The table below lists the density of states near the Fermi level and work function of 13 films with (100) faces, all calculated with WC in SIESTA. Before these calculations, all structures were relaxed with PBEsol.

| crystal | crystal structure | film | DOS within 0.2 eV of the Fermi level (states/eV per atom) | work function (eV) |
|---|---|---|---|---|
| Co2NiSi6(100) | Immm | 7.5 Å | 0.52 | 4.945 |
| PdSi(100) | Pnma | 11.1 Å | 0.36 | 4.802 |
| HfNi2Si2(100) | I4/mmm | 9.3 Å | 0.70 | 4.501 |
| ZrCuSiAs(100) | P4/nmm | 7.3 Å | 0.52 | 4.485 |
| TaWGe4(100) | Cmmm | 4.7 Å | 0.77 | 4.434 |
| GaPt2Sb(100) | Pmn2_1 | 3.8 Å | 0.63 | 4.383 |
| MnGaNi2(100) | I4/mmm | 7.5 Å | 0.71 | 4.330 |
| Mo2AsP(100) | Pmn2_1 | 6.5 Å | 0.77 | 4.260 |
| HfNiSi2(100) | Pmn2_1 | 7.7 Å | 0.38 | 4.016 |
| TiWO4(100) | I-4m2 | 3.9 Å | 0.48 | 3.866 |
| SrPd2Ge2(100) | I4/mmm | 8.7 Å | 0.59 | 3.537 |
| TaWN2(100) | Pmn2_1 | 4.6 Å | 0.33 | 3.393 |
| TiSi(100) | Pnma | 12.9 Å | 0.51 | 2.668 |

No obvious pattern links the density of states near the Fermi level of these crystals to their work function. With a density of states near the Fermi level of 0.52 states/eV per atom, Co2NiSi6(100) is very near TiSi(100) at 0.51 states/eV per atom. The work function is another matter: 4.945 eV against 2.668 eV.